Calculated values (r2SCAN, VASP) of the outward shift of the neighbours and defect formation energy are tabulated for 7 lutetium vacancies.

```
crystal     crystal structure                        defect  mean outward shift of neighbours (Å)  defect formation energy (eV)
LuNbO4                   P2/c  Lu vacancy, cell of 23 atoms                                  0.18                        15.179
RbLuO2                   R-3m  Lu vacancy, cell of 27 atoms                                  0.34                        13.138
LuIr                CsCl type  Lu vacancy, cell of 31 atoms                                  0.04                         2.447
LuScNi2Sb2                R3m  Lu vacancy, cell of 23 atoms                                 -0.02                         4.016
LuMg                CsCl type  Lu vacancy, cell of 31 atoms                                 -0.14                         1.540
LuInAu2               Heusler  Lu vacancy, cell of 31 atoms                                 -0.37                         2.824
LuPd3              Cu3Au type  Lu vacancy, cell of 31 atoms                                 -0.04                         1.908
```

Outward shift of the neighbours: maximum for the Lu vacancy in RbLuO2 (0.34 Å), minimum for the Lu vacancy in LuInAu2 (-0.37 Å). The defect formation energy and the outward shift of the neighbours tend to increase together. An exception is the Lu vacancy in LuInAu2: its defect formation energy is higher than that of the Lu vacancy in LuPd3 (2.824 eV against 1.908 eV), yet its outward shift of the neighbours is smaller (-0.37 Å against -0.04 Å). Defect energies are given for neutral defects, with atoms exchanged with the pure elements.